### Films with (001) faces, electron affinity, ionisation energy and band gap from calculation

The table lists the calculated electron affinity, ionisation energy and band gap of 10 films with (001) faces, obtained with LDA in GPAW. Structures had previously been relaxed with PBE.

```
crystal	crystal structure	film	electron affinity (eV)	ionisation energy (eV)	band gap (eV)
CdSb(001)	Pbca	4.4 Å	3.662	4.673	1.01
PbS(001)	rock salt	9.0 Å	3.939	4.804	0.86
GeTe(001)	Pnma	6.4 Å	4.226	4.986	0.76
GaSb(001)	Pa-3	3.8 Å	3.902	5.179	1.28
MgTi2O5(001)	Cmcm	5.1 Å	3.793	6.364	2.57
SnO2(001)	rutile	8.1 Å	6.344	6.498	0.15
MgGeO3(001)	C2/c	10.3 Å	4.891	6.971	2.08
Li2SO4(001)	P2_1/c	8.0 Å	1.585	7.261	5.68
HfO2(001)	P2_1/c	5.3 Å	3.468	7.444	3.98
SiO2(001)	P4_12_12	12.4 Å	4.782	8.364	3.58
```

The highest ionisation energy, 8.364 eV, belongs to SiO2(001), the lowest, 4.673 eV, to CdSb(001). A higher ionisation energy tends to go with a larger band gap.

Although the ionisation energy of SnO2(001) is higher than that of CdSb(001) (6.498 eV against 4.673 eV), its band gap is smaller (0.15 eV against 1.01 eV). Crystals that contain oxygen, 6 in number, average an ionisation energy of 7.150 eV, the others 4.910 eV.